**Values of volume per atom and density calculated for crystals that contain zirconium**

For 17 crystals that contain zirconium, the volume per atom and density were calculated with r2SCAN. The calculations were performed with VASP 6.6.1, and the results are collected in the table.

```
crystal	volume per atom (Å³)	density (g/cm³)
ZrHfGe2O8 (Amm2)	10.67	7.0
ZrNb5N6 (R32)	11.07	8.0
ZrNb3C2N2 (P-3m1)	11.28	7.8
Zr3Hf2TaN6 (P3m1)	11.61	10.7
ZrHfN2 (C2/m)	11.78	10.5
Zr2CN (Pnnm)	12.59	6.9
SrCaZrTiO6 (F-43m)	12.87	4.7
BaSrZrHfO6 (P4/mmm)	14.36	6.8
ZrTiNb4Si12 (P2)	14.77	5.3
ZrTi3Si8 (Amm2)	14.87	4.3
Zr4GeP7 (Pm)	17.05	5.3
ZrNb2 (P-6m2)	19.59	7.8
Zr2TiAl (R-3m)	20.03	5.3
Zr2Al (I4/mcm)	21.01	5.5
ZrWSe4 (Pc)	22.49	7.3
Zr3Hf (P-6m2)	23.19	8.1
Zr4GeSb7 (Pm)	23.53	7.6
```

- The largest volume per atom in the table is found for Zr4GeSb7, at 23.53 Å³, and the smallest for ZrHfGe2O8, at 10.67 Å³.
- When the crystals are compared by volume per atom, no consistent trend in the density is observed.
- The relation used is ρ = 1.6605 × m/V, where m is the mean atomic mass in u, V is the volume per atom in Å³, and ρ is the density in g/cm³.

From calculations of this kind it is not apparent whether all of these crystals can be made. Some of them exist only on paper.